In this example we computed the lattice parameter a, elastic constant C12, formation energy and elastic constant C11 of 9 crystals of space group R3m that contain sulfur. Every calculation used PET-MAD-S 1.6+D3(BJ) and was run in UPET 0.3.1.

| crystal | a (Å) | C12 (GPa) | formation energy (eV/atom) | C11 (GPa) |
|---|---|---|---|---|
| KGaTeS | 4.2984 | 16.90 | -0.85 | 48.3 |
| NaGaTeS | 4.2401 | 25.57 | -0.87 | 49.3 |
| LiGaTeS | 4.0853 | 28.40 | -0.97 | 70.8 |
| Bi3SbS6 | 4.0000 | 28.02 | -0.46 | 87.3 |
| Al4TeSe2S | 3.7882 | 24.20 | -0.74 | 92.6 |
| Ga4TeSe2S | 3.7901 | 24.04 | -0.63 | 94.8 |
| BeCdSeS | 3.8541 | 40.06 | -0.87 | 99.9 |
| GaCuTeS | 3.9761 | 42.30 | -0.47 | 112.9 |
| MoSeS | 3.2345 | 40.31 | -0.91 | 189.6 |

Next we compared the elastic constant C11 with the elastic constant C12. Crystals with a higher elastic constant C11 mostly had a higher elastic constant C12 as well, though not in every case. The trend did not hold for every pair. Ga4TeSe2S had the higher elastic constant C11 (94.8 GPa against 70.8 GPa), yet its elastic constant C12 (24.04 GPa) was lower than that of LiGaTeS (28.40 GPa). Looking down the elastic constant C12 column, we found the largest value for GaCuTeS (42.30 GPa) and the smallest for KGaTeS (16.90 GPa). It was also useful to average by group. For the 6 crystals that contain tellurium, the mean elastic constant C12 came to 26.90 GPa, compared with 36.13 GPa for the remaining crystals. We then looked at a series in which one element moved down its group while the rest stayed the same: LiGaTeS 28.40 GPa, NaGaTeS 25.57 GPa, KGaTeS 16.90 GPa. Here the elastic constant C12 fell each time.